Crystals with the rock-salt structure: lattice parameter a and bulk modulus

We compute the lattice parameter a and bulk modulus of 11 crystals with the rock-salt structure with SevenNet-l3i5, using SevenNet 0.13.0, and collect the results in the table. The mean atomic mass does not come from the calculations but follows from the formula.

| crystal | a (Å) | mean atomic mass (u) | bulk modulus (GPa) |
|---|---|---|---|
| TiC | 4.3351 | 29.9 | 226.6 |
| HfC | 4.6505 | 95.3 | 241.7 |
| InN | 4.7107 | 64.4 | 153.6 |
| InC | 4.8420 | 63.4 | 125.1 |
| NbP | 5.0803 | 61.9 | 150.9 |
| PtSi | 5.0826 | 111.6 | 178.8 |
| LaN | 5.3073 | 76.5 | 126.9 |
| ZrSi | 5.4188 | 59.7 | 132.1 |
| InS | 5.6502 | 73.4 | 47.3 |
| CdSe | 5.7493 | 95.7 | 64.6 |
| SnTe | 6.4126 | 123.2 | 39.0 |

Where the bulk modulus is higher, the lattice parameter a is usually smaller. An exception is PtSi, whose bulk modulus of 178.8 GPa is higher than that of InC (125.1 GPa), while its lattice parameter a, 5.0826 Å, is larger than that of InC, 4.8420 Å.

The mean bulk modulus reaches 197.8 GPa among the 3 crystals that contain carbon and 111.7 GPa among the rest. At 241.7 GPa, the bulk modulus of HfC exceeds that of every other crystal here, and at 39.0 GPa, the bulk modulus of SnTe falls below all the rest.